# Shortest interatomic distances for a set of crystals that contain zirconium

Below are calculated values of shortest interatomic distances for 17 crystals that contain zirconium. The calculations used PBEsol in the unnamed code. The column of mean atomic mass comes from the formula, not from the calculations.

<table>
<tr><th>crystal</th><th>mean atomic mass (u)</th><th>shortest distance (Å)</th></tr>
<tr><td>ZrSnTe (P4/nmm)</td><td>113</td><td>2.86</td></tr>
<tr><td>ZrRh3 (Cu3Au type)</td><td>100</td><td>2.76</td></tr>
<tr><td>ZrSe2 (CdI2 type)</td><td>83</td><td>2.65</td></tr>
<tr><td>ZrV2 (P6_3/mmc)</td><td>64</td><td>2.54</td></tr>
<tr><td>ZrSiS (P4/nmm)</td><td>50</td><td>2.49</td></tr>
<tr><td>ZrRuP (P-62m)</td><td>74</td><td>2.45</td></tr>
<tr><td>HfZrFe4 (F-43m)</td><td>82</td><td>2.44</td></tr>
<tr><td>ZrSi2 (Cmcm)</td><td>49</td><td>2.41</td></tr>
<tr><td>Zr2BSe (P6_3/mmc)</td><td>68</td><td>2.41</td></tr>
<tr><td>ZrC (rock salt)</td><td>52</td><td>2.33</td></tr>
<tr><td>Zr2PbC (P6_3/mmc)</td><td>100</td><td>2.30</td></tr>
<tr><td>ZrTaC2 (R-3m)</td><td>74</td><td>2.23</td></tr>
<tr><td>ZrO2 (fluorite)</td><td>41</td><td>2.19</td></tr>
<tr><td>ZrSiO (P4/nmm)</td><td>45</td><td>2.18</td></tr>
<tr><td>BaZrO3 (I4/mcm)</td><td>55</td><td>2.10</td></tr>
<tr><td>ZrO2 (P4_2/nmc)</td><td>41</td><td>2.07</td></tr>
<tr><td>Zr3N4 (R-3m)</td><td>47</td><td>2.04</td></tr>
</table>

ZrSnTe has the largest shortest interatomic distance in the table, at 2.86 Å. Zr3N4 has the smallest, at 2.04 Å. Sorting by shortest interatomic distance roughly sorts by mean atomic mass in the same direction. The match is not exact. ZrV2 has a larger shortest interatomic distance than Zr2PbC, at 2.54 Å against 2.30 Å. Yet its mean atomic mass is lower, at 64 u against 100 u. The mean shortest interatomic distance is 2.13 Å for the 4 crystals that contain oxygen. It is 2.45 Å for the remaining ones. HfZrFe4 and ZrSi2 match closely in shortest interatomic distance (2.44 Å, 2.41 Å). Their mean atomic mass values of 82 u and 49 u do not.